The table lists the substitution energy and distance to the site's neighbours of 8 sulfur-doped crystals that contain bromine, calculated with PBEsol in GPAW 26.7.0.

```
crystal	crystal structure	defect	substitution energy (eV)	mean distance to neighbours (Å)
Cs2BrCl	P4/mmm	S-doped, +1.2% biaxial strain in the (001) plane, cell of 32 atoms	3.24	3.868
Cs2IBr	I4/mmm	S-doped, −0.8% biaxial strain in the (001) plane, cell of 32 atoms	3.24	3.773
Rb2IBr	P4/mmm	S-doped, cell of 32 atoms	2.84	3.397
Sr2H2BrCl	P4mm	S-doped, cell of 24 atoms	2.78	3.291
Na4PBr	R-3m	S-doped, cell of 24 atoms	0.55	2.929
Li2BrCl	Imma	S-doped, cell of 32 atoms	2.81	2.607
MoAsBr	–	S-doped, sheet, cell of 36 atoms	-0.69	2.351
Ge4P2BrCl	–	S-doped, sheet, cell of 32 atoms	1.21	2.320
```

S-doped Cs2BrCl has the largest distance to the site's neighbours in the table, 3.868 Å, and S-doped Ge4P2BrCl has the smallest distance to the site's neighbours, 2.320 Å. Compared pair by pair, the crystal whose distance to the site's neighbours is larger usually has the higher substitution energy too. S-doped Sr2H2BrCl and S-doped Li2BrCl go against this tendency. S-doped Sr2H2BrCl has the larger distance to the site's neighbours (3.291 Å against 2.607 Å), yet its substitution energy is lower: 2.78 eV against 2.81 eV.

Only neutral defects are considered. Their energies assume that atoms are exchanged with the pure elements.